Below are the volume per atom and formation energy of 10 crystals of space group P-6m2. All values were calculated with PBEsol using VASP 6.6.1.

| crystal | volume per atom (Å³) | formation energy (eV/atom) |
|---|---|---|
| TiTa4N5 | 10.45 | -1.4164 |
| Mg2ZnCuO4 | 11.03 | -1.8566 |
| Hf2TaN3 | 11.26 | -1.4887 |
| Sc2AgGeN4 | 12.75 | -0.6396 |
| Zr2SO | 14.58 | -2.0560 |
| InAgAu4 | 17.77 | -0.0579 |
| ScNbI2N2 | 19.28 | -0.6155 |
| Mn2TeSe | 19.64 | -0.2018 |
| La2Be3P4 | 21.67 | -0.6373 |
| In7Sn | 25.86 | 0.0115 |

Where the volume per atom is larger, the formation energy is usually higher too. Compare Zr2SO with TiTa4N5. The volume per atom is larger for Zr2SO (14.58 Å³ against 10.45 Å³), but the formation energy of Zr2SO is lower (-2.0560 eV/atom against -1.4164 eV/atom). At the top end of the formation energy column is In7Sn (0.0115 eV/atom), and at the bottom end is Zr2SO (-2.0560 eV/atom).